### Computed mean nearest-neighbour distance and minimum direct gap in crystals that contain germanium

For 14 crystals that contain germanium, the mean nearest-neighbour distance and minimum direct gap were calculated with LDA, using GPAW 26.7.0. The values are collected below.

| crystal | mean nearest-neighbour distance (Å) | minimum direct gap (eV) |
|---|---|---|
| SiGe3 (C2/m) | 2.40 | 0.312 |
| Si5Ge (C2/m) | 2.34 | 0.342 |
| Si3Ge5 (P3m1) | 2.39 | 0.408 |
| Si5Ge3 (P-4m2) | 2.37 | 0.489 |
| SiGe (Pmm2) | 2.37 | 0.491 |
| Si3Ge (Pmn2_1) | 2.35 | 0.498 |
| ZnGeP2 (I-42d) | 2.32 | 1.179 |
| SiGe2SnO8 (Imm2) | 1.84 | 2.005 |
| MgGeO3 (R-3c) | 1.79 | 2.422 |
| Hf2GeSnO8 (Cmm2) | 1.96 | 2.594 |
| SiGeSnO6 (P2) | 1.69 | 2.967 |
| Mg2GeO4 (spinel) | 1.86 | 3.371 |
| HfGeO4 (I-4m2) | 1.92 | 3.499 |
| Si2GeN4 (Pm) | 1.75 | 3.908 |

The minimum direct gap ranges from 0.312 eV for SiGe3 up to 3.908 eV for Si2GeN4. In most cases a crystal whose minimum direct gap is larger than another's has a mean nearest-neighbour distance that is smaller. This does not hold for HfGeO4 against MgGeO3. With 3.499 eV its minimum direct gap is larger than the 2.422 eV of MgGeO3, but its mean nearest-neighbour distance is larger: 1.92 Å compared with 1.79 Å. The 6 crystals that contain oxygen have a mean minimum direct gap of 2.810 eV, the others one of 0.953 eV.